Below are outward shift of the neighbours and maximum shift of a host atom of 11 point defects in crystals that contain tungsten. All values come from MACE-MPA-0 calculations in MACE.

```
crystal,crystal structure,defect,mean outward shift of neighbours (Å),max. shift of a host atom (Å)
WMoN2,P-6m2,"W-on-Mo antisite, cell of 36 atoms",-0.01,0.010
WMoSi3Ge,P4mm,"Si-on-Ge antisite, cell of 24 atoms",-0.02,0.026
Nb2W3,Fmmm,"W vacancy (8-fold site), cell of 34 atoms",0.00,0.035
Ru6WMo,P-6m2,"Ru vacancy (site 2 of 2), cell of 23 atoms",-0.02,0.039
Ti2Al12WMo,I4/mmm,"Al-on-Ti antisite, cell of 32 atoms",0.03,0.047
WP,WC type,"P-on-W antisite, cell of 36 atoms",-0.01,0.085
WC,WC type,"W vacancy, −3% biaxial strain in the (0001) plane, cell of 35 atoms",0.04,0.094
WSiGe,I4mm,"Si vacancy, cell of 26 atoms",-0.03,0.229
WO3,Cmcm,"O vacancy (next to 1 W), cell of 31 atoms",0.00,0.235
HfTi2WO8,Cmm2,"O vacancy (site 3 of 4), cell of 23 atoms",0.17,0.320
Li2TiWO6,R3,"W vacancy, cell of 39 atoms",-0.26,1.643
```

Of the crystals listed, the O vacancy in HfTi2WO8 has the largest outward shift of the neighbours (0.17 Å) and the W vacancy in Li2TiWO6 the smallest outward shift of the neighbours (-0.26 Å). The outward shift of the neighbours varies without clear regard to the maximum shift of a host atom.